Maximum atomic spin moment, degree of spin polarisation near the Fermi level and density of states near the Fermi level of crystals that contain nitrogen

Maximum atomic spin moment, degree of spin polarisation near the Fermi level and density of states near the Fermi level, calculated with PBE in VASP, for 20 crystals that contain nitrogen. Values are below. Mean atomic mass is not a calculated result. It follows from the formula.

\begin{tabular}{lrrrrr}
\hline
crystal & structure & max. spin moment of an atom (μB) & mean atomic mass (u) & degree of spin polarisation (\%) & DOS within 0.2 eV of the Fermi level (states/eV per atom) \\
\hline
Co8CN & Fm-3m & 2.0 & 49.75 & 76.50 & 1.40 \\
Fe8CN & Fm-3m & 3.0 & 47.28 & 31.33 & 1.26 \\
Fe7NiN2 & P4/mmm & 2.9 & 47.76 & 52.34 & 0.94 \\
Hf4Cr2BN & P-3m1 & 2.4 & 105.35 & 6.04 & 0.87 \\
MnN & wurtzite & 1.5 & 34.47 & 28.73 & 0.87 \\
Mn2GaCoN & P4/mmm & 1.5 & 50.51 & 1.93 & 0.87 \\
FeNiN & P4/mmm & 2.2 & 42.85 & 13.99 & 0.76 \\
AlFePN & P3m1 & 3.2 & 31.95 & 29.36 & 0.71 \\
NbMnN & I4\_1md & 2.1 & 53.95 & 22.23 & 0.69 \\
Mn2Ni3Pd3N2 & P4mm & 4.2 & 63.32 & 42.38 & 0.66 \\
Mn6Ni2CN & P4/mmm & 2.7 & 47.30 & 19.94 & 0.63 \\
Mn2NCl & P3m1 & 3.3 & 39.83 & 26.73 & 0.59 \\
CrMoN2 & R-3m & 2.6 & 43.99 & 37.72 & 0.57 \\
Nb2CrN3 & Immm & 2.6 & 46.64 & 38.30 & 0.52 \\
Zr3VN4 & Cmmm & 1.5 & 47.58 & 11.15 & 0.39 \\
ZrHfCr2N4 & Cmmm & 2.8 & 53.72 & 22.27 & 0.36 \\
Sc2Ni2Br3N3 & P-6m2 & 1.0 & 48.90 & 16.60 & 0.36 \\
VNCl & Cmmm & 0.9 & 33.47 & 64.60 & 0.35 \\
Sc2Ni2I3N3 & P-6m2 & 0.7 & 63.00 & 24.54 & 0.31 \\
La2Mn2N3Cl3 & P-6m2 & 4.2 & 53.61 & 14.33 & 0.20 \\
\hline
\end{tabular}

Sorting by degree of spin polarisation near the Fermi level says little about maximum atomic spin moment here. Whether each of these crystals can be made is open. These calculations don't answer it, and some crystals exist only on paper.